This table holds density of states near the Fermi level, formation energy and volume per atom of 11 crystals of space group P-3m1 that contain silver. None of it is measured. I calculated everything with PBE+D3(BJ) in VASP 6.6.1. The mean atomic mass follows from the formula alone. Calculations of this kind do not show whether all of these crystals can be made. Some exist only on paper.

```
crystal     DOS within 0.2 eV of the Fermi level (states/eV per atom)  formation energy (eV/atom)  mean atomic mass (u)  volume per atom (Å³)
In3Ag                                                            0.45                        0.04                113.08                  23.4
AgSn3                                                            0.50                        0.03                116.00                  24.2
Al3Ag                                                            0.33                        0.00                 47.20                  16.1
AgAu3                                                            0.28                       −0.03                174.69                  17.1
ZnAg2SiSe4                                                       0.42                       −0.08                 78.14                  22.3
ZnAg2SiS4                                                        0.40                       −0.26                 54.68                  18.8
Li2Ag4O3                                                         0.48                       −0.51                 54.82                  12.5
CoAg2GeO4                                                        0.30                       −0.84                 51.41                  12.8
Ti3AgSe6                                                         0.45                       −0.96                 72.53                  20.1
ZnAg2SiO4                                                        0.47                       −1.00                 46.65                  12.5
MnAg2SiO4                                                        0.20                       −1.43                 45.34                  12.8
```

Crystals with a higher mean atomic mass mostly have a larger volume per atom too. One exception: AgAu3 has a higher mean atomic mass than ZnAg2SiSe4, 174.69 u against 78.14 u, but its volume per atom is smaller, 17.1 Å³ against 22.3 Å³. The 4 crystals that contain oxygen have a mean volume per atom of 12.7 Å³. The others average 20.3 Å³.